We have now calculated the density, lattice parameter a and Fermi velocity for 12 crystals with the Heusler structure that contain germanium, using PBEsol in GPAW 26.7.0, and the results are collected in the table. The mean atomic mass is not a calculated result. It follows directly from the formula.

<table>
<tr><th>crystal</th><th>density (g/cm³)</th><th>a (Å)</th><th>mean atomic mass (u)</th><th>mean Fermi velocity (×10⁵ m/s)</th></tr>
<tr><td>InAg2Ge</td><td>8.845</td><td>6.7148</td><td>100.80</td><td>9.4</td></tr>
<tr><td>Li2CdGe</td><td>5.143</td><td>6.3573</td><td>49.73</td><td>8.9</td></tr>
<tr><td>AgPd2Ge</td><td>10.828</td><td>6.2255</td><td>98.34</td><td>7.0</td></tr>
<tr><td>AuPd2Ge</td><td>12.934</td><td>6.2807</td><td>120.61</td><td>6.4</td></tr>
<tr><td>InNi2Ge</td><td>9.222</td><td>6.0328</td><td>76.21</td><td>6.1</td></tr>
<tr><td>Ni2AgGe</td><td>9.715</td><td>5.8834</td><td>74.47</td><td>5.7</td></tr>
<tr><td>Ni2HgGe</td><td>11.758</td><td>6.0428</td><td>97.65</td><td>5.3</td></tr>
<tr><td>LiNi2Ge</td><td>7.384</td><td>5.6165</td><td>49.24</td><td>4.8</td></tr>
<tr><td>InCo2Ge</td><td>9.519</td><td>5.9725</td><td>76.33</td><td>4.6</td></tr>
<tr><td>ScRuGe2</td><td>7.820</td><td>6.2778</td><td>72.82</td><td>4.2</td></tr>
<tr><td>MnNi2Ge</td><td>8.677</td><td>5.7237</td><td>61.24</td><td>4.0</td></tr>
<tr><td>Ni2RuGe</td><td>10.047</td><td>5.7735</td><td>72.77</td><td>1.7</td></tr>
</table>

The Fermi velocity ranges from 1.7 ×10⁵ m/s for Ni2RuGe up to 9.4 ×10⁵ m/s for InAg2Ge. As a rough rule here, the higher the Fermi velocity, the larger the lattice parameter a. Compare Ni2AgGe with ScRuGe2. The Fermi velocity is higher for Ni2AgGe (5.7 ×10⁵ m/s against 4.2 ×10⁵ m/s), but the lattice parameter a of Ni2AgGe is smaller (5.8834 Å against 6.2778 Å). The mean Fermi velocity is 7.4 ×10⁵ m/s among the 3 crystals that contain silver and 5.1 ×10⁵ m/s among those that don't.